All values in this table were calculated with RPBE, using GPAW. It covers the ionisation energy, band gap and electron affinity of 12 films that contain nitrogen. Structural relaxation had been done separately, with PBE.

| crystal | crystal structure | film | ionisation energy (eV) | band gap (eV) | electron affinity (eV) |
|---|---|---|---|---|---|
| SiGeN2O(100) | P2_1 | 9.7 Å | 6.6 | 2.85 | 3.784 |
| BN(110) | zinc blende | 9.0 Å | 6.5 | 2.35 | 4.166 |
| GaAlN2(11-20) | P3m1 | 9.5 Å | 5.7 | 2.29 | 3.371 |
| Ge3N4(0001) | – | 8 Å, N at the surface | 5.6 | 0.69 | 4.957 |
| Si3N4(0001) | P6_3/m | 7.3 Å | 5.5 | 1.79 | 3.664 |
| Ge15P2N18(0001) | – | 8 Å, P at the surface | 5.4 | 0.95 | 4.487 |
| InAlN2(11-20) | – | 7 Å, Al at the surface | 5.3 | 1.10 | 4.242 |
| Ga2PN(11-20) | P3m1 | 7.1 Å | 5.3 | 1.13 | 4.163 |
| InN(11-20) | – | 7 Å, In at the surface | 5.2 | 0.60 | 4.619 |
| Ge15As2N18(0001) | – | 8 Å, As at the surface | 5.2 | 0.89 | 4.318 |
| Ge15Sb2N18(0001) | – | 8 Å, Sb at the surface | 4.8 | 0.76 | 4.066 |
| GaInAsN(11-20) | P3m1 | 7.4 Å | 4.6 | 0.31 | 4.284 |

A larger band gap mostly went together with a smaller electron affinity. InAlN2(11-20) and Ge15Sb2N18(0001) went against this trend. InAlN2(11-20) had the larger band gap of the two (1.10 eV against 0.76 eV), yet its electron affinity was larger: 4.242 eV against 4.066 eV. Of all entries, Ge3N4(0001) had the largest electron affinity (4.957 eV) and GaAlN2(11-20) the smallest (3.371 eV).